# Crystals that contain zinc: effective hole mass and band gap

For 6 crystals that contain zinc I computed the effective hole mass and band gap with PBE+D3(BJ) in VASP 6.6.1, and the results are collected in the table below. These calculations start from structures that had already been relaxed with r2SCAN. The mean atomic mass does not depend on the calculations at all, as it is fixed by the formula.

\begin{tabular}{lrrrr}
\hline
crystal & structure & hole mass (mₑ) & band gap (eV) & mean atomic mass (u) \\
\hline
Ca3ZnF8 & Pm-3m & 2.987 & 5.145 & 28.1 \\
CaZn3F8 & Pm-3m & 2.190 & 3.861 & 32.4 \\
Zn4SiGe3N8 & P1 & 1.231 & 2.055 & 38.7 \\
MgZnSiO4 & Imma & 1.139 & 3.224 & 26.0 \\
MgZn2CdSi2O8 & C2/m & 1.121 & 2.306 & 32.3 \\
ZnCdSiO4 & Imma & 1.065 & 1.656 & 38.6 \\
\hline
\end{tabular}

The effective hole mass is largest for Ca3ZnF8, at 2.987 mₑ, and smallest for ZnCdSiO4, at 1.065 mₑ. As a rough rule in this table, the effective hole mass is larger for crystals whose band gap is larger, although not every pair follows it. The trend breaks for MgZnSiO4 relative to Zn4SiGe3N8, where a larger band gap (3.224 eV rather than 2.055 eV) comes with an effective hole mass that is smaller, namely 1.139 mₑ rather than 1.231 mₑ. Taking only the 3 crystals that contain oxygen, the average effective hole mass is 1.108 mₑ, compared with 2.136 mₑ for those that do not.